# Films that contain oxygen: minimum direct gap and ionisation energy

The table lists the minimum direct gap and ionisation energy of 11 films that contain oxygen, calculated with HSE06 in VASP. Before these calculations, the structures were relaxed with r2SCAN.

```json
[
  {"crystal": "ThSiO4(110)", "crystal structure": "I4_1/amd", "film": "12.6 Å", "minimum direct gap (eV)": 5.880, "ionisation energy (eV)": 8.10},
  {"crystal": "TiGeO4(001)", "crystal structure": "P2_1/c", "film": "4.9 Å", "minimum direct gap (eV)": 4.159, "ionisation energy (eV)": 8.16},
  {"crystal": "PbHBrO(100)", "crystal structure": "Pnma", "film": "10.9 Å", "minimum direct gap (eV)": 3.970, "ionisation energy (eV)": 7.22},
  {"crystal": "CaSb2O6(11-20)", "crystal structure": "P-31m", "film": "5.3 Å", "minimum direct gap (eV)": 3.966, "ionisation energy (eV)": 8.08},
  {"crystal": "GeO2(001)", "crystal structure": "P4_12_12", "film": "5.4 Å", "minimum direct gap (eV)": 3.945, "ionisation energy (eV)": 9.22},
  {"crystal": "NbVO5(010)", "crystal structure": "Cm", "film": "5.6 Å", "minimum direct gap (eV)": 3.348, "ionisation energy (eV)": 7.58},
  {"crystal": "SrBi2O6(11-20)", "crystal structure": "P-31m", "film": "8.4 Å", "minimum direct gap (eV)": 2.322, "ionisation energy (eV)": 8.13},
  {"crystal": "K2O(110)", "crystal structure": "antifluorite", "film": "11.2 Å", "minimum direct gap (eV)": 2.066, "ionisation energy (eV)": 3.24},
  {"crystal": "BaSrO2(11-20)", "crystal structure": "P-6m2", "film": "9.1 Å", "minimum direct gap (eV)": 1.750, "ionisation energy (eV)": 2.91},
  {"crystal": "Ag2O(111)", "crystal structure": "Pn-3m", "film": "5.4 Å", "minimum direct gap (eV)": 1.594, "ionisation energy (eV)": 5.96},
  {"crystal": "LiTaO2(11-20)", "crystal structure": "P6_3/mmc", "film": "4.3 Å", "minimum direct gap (eV)": 0.342, "ionisation energy (eV)": 3.23}
]
```

Crystals with a higher ionisation energy mostly have a larger minimum direct gap as well. Compare SrBi2O6(11-20) with PbHBrO(100): the ionisation energy is 8.13 eV and 7.22 eV, so SrBi2O6(11-20) has the higher ionisation energy. The minimum direct gap of SrBi2O6(11-20) (2.322 eV) is nevertheless smaller than that of PbHBrO(100) (3.970 eV). With ionisation energy values of 8.10 eV and 8.13 eV, ThSiO4(110) and SrBi2O6(11-20) are nearly alike in this respect, yet their minimum direct gap is 5.880 eV and 2.322 eV, respectively.